Comparing mean nearest-neighbour distance and surface energy in films that contain gallium

Let me start with what is in the table: 8 films that contain gallium and their mean nearest-neighbour distance and surface energy, each value from a Quantum ESPRESSO 7.5 calculation with PBEsol.

| crystal | crystal structure | film | mean nearest-neighbour distance (Å) | surface energy (J/m²) |
|---|---|---|---|---|
| Sc4GaN5(110) | C2/m | 11.9 Å | 2.074 | 2.7 |
| GaAl3N4(11-20) | P3m1 | 6.3 Å | 1.834 | 2.2 |
| GaAgO2(10-10) | R-3m | 5.2 Å | 1.904 | 1.2 |
| LaGaO3(11-20) | R-3c | 11.1 Å | 2.026 | 1.1 |
| AlGa2In2P5(010) | Imm2 | 4.0 Å | 2.336 | 0.7 |
| Al3GaInAs5(100) | Imm2 | 4.1 Å | 2.423 | 0.6 |
| Ga2InAsP2(010) | Imm2 | 4.0 Å | 2.350 | 0.6 |
| GaInS3(11-20) | R3c | 9.5 Å | 2.322 | 0.4 |

Broadly, crystals with a higher surface energy have a smaller mean nearest-neighbour distance, though not every pair follows this. Take Sc4GaN5(110) and GaAgO2(10-10), though. The surface energy of Sc4GaN5(110) is higher, 2.7 J/m² to 1.2 J/m², but its mean nearest-neighbour distance, at 2.074 Å, is larger than the 1.904 Å of GaAgO2(10-10).